For 13 crystals of the CsCl type we calculated the volume per atom and density with LAK in VASP. The values are set out in the following table.

```json
[
  {"crystal": "CsBr", "volume per atom (Å³)": 40.5, "density (g/cm³)": 4.367},
  {"crystal": "RbBr", "volume per atom (Å³)": 34.9, "density (g/cm³)": 3.934},
  {"crystal": "KBr", "volume per atom (Å³)": 31.1, "density (g/cm³)": 3.175},
  {"crystal": "NaIn", "volume per atom (Å³)": 27.4, "density (g/cm³)": 4.183},
  {"crystal": "LuAu", "volume per atom (Å³)": 22.3, "density (g/cm³)": 13.877},
  {"crystal": "MgAg", "volume per atom (Å³)": 19.1, "density (g/cm³)": 5.756},
  {"crystal": "HfRu", "volume per atom (Å³)": 17.4, "density (g/cm³)": 13.334},
  {"crystal": "TiPd", "volume per atom (Å³)": 16.5, "density (g/cm³)": 7.745},
  {"crystal": "MgPd", "volume per atom (Å³)": 16.5, "density (g/cm³)": 6.591},
  {"crystal": "GaIr", "volume per atom (Å³)": 14.3, "density (g/cm³)": 15.260},
  {"crystal": "VRe", "volume per atom (Å³)": 14.2, "density (g/cm³)": 13.860},
  {"crystal": "NiPt", "volume per atom (Å³)": 13.6, "density (g/cm³)": 15.534},
  {"crystal": "NiGe", "volume per atom (Å³)": 13.2, "density (g/cm³)": 8.265}
]
```

Broadly, density and volume per atom move in opposite directions: where the density is higher, the volume per atom is usually smaller. LuAu and TiPd are an exception: the density of LuAu is higher (13.877 g/cm³ against 7.745 g/cm³), but its volume per atom of 22.3 Å³ is larger than that of TiPd (16.5 Å³).

LuAu is the denser of the two despite its larger volume per atom, because its atoms are heavier on average: 186.0 u against 77.1 u for TiPd. Averaged over the 3 crystals that contain bromine, the volume per atom is 35.5 Å³. For the others the mean is 17.4 Å³.